**Band gaps across crystals that contain barium**

Here are the band gaps of 13 crystals that contain barium, as obtained from LDA calculations with FLEUR. Before these calculations, the structures had been relaxed with PBE. The mean atomic mass is given by the composition, so it does not come out of the calculations. Band gaps from LDA usually fall short of the measured ones. Keep in mind that these calculations say nothing about whether each crystal can be made. Some of them exist only on paper.

| crystal | mean atomic mass (u) | band gap (eV) |
|---|---|---|
| BaCaTi2O6 (P4/mmm) | 36.91 | 1.713 |
| BaSrTi2O6 (P4/mmm) | 41.67 | 1.694 |
| BaSrTi2O6 (Pm) | 41.67 | 2.076 |
| BaTiO3 (P4mm) | 46.64 | 1.745 |
| Ba2ScTaO6 (P4/mmm) | 59.66 | 1.032 |
| Ba2LaNbO6 (Fm-3m) | 60.25 | 2.980 |
| BaS2 (C2/c) | 67.15 | 1.460 |
| BaO (rock salt) | 76.66 | 2.031 |
| BaSrSeO (P4/mmm) | 79.98 | 1.685 |
| BaHfCCl (R3m) | 90.82 | 0.000 |
| BaCd2As2 (P-3m1) | 102.40 | 0.000 |
| BaHg2TeC (P3m1) | 135.62 | 0.000 |
| BaRu2Bi2 (I4/mmm) | 151.49 | 0.000 |

The band gap and the mean atomic mass tend to move in opposite directions in this table. Compare Ba2LaNbO6 with BaCaTi2O6: at 2.980 eV against 1.713 eV, the band gap of Ba2LaNbO6 is larger, while its mean atomic mass of 60.25 u is higher than the 36.91 u of BaCaTi2O6. Averaged over the 8 entries that contain oxygen, the band gap is 1.869 eV. The remaining crystals average 0.292 eV.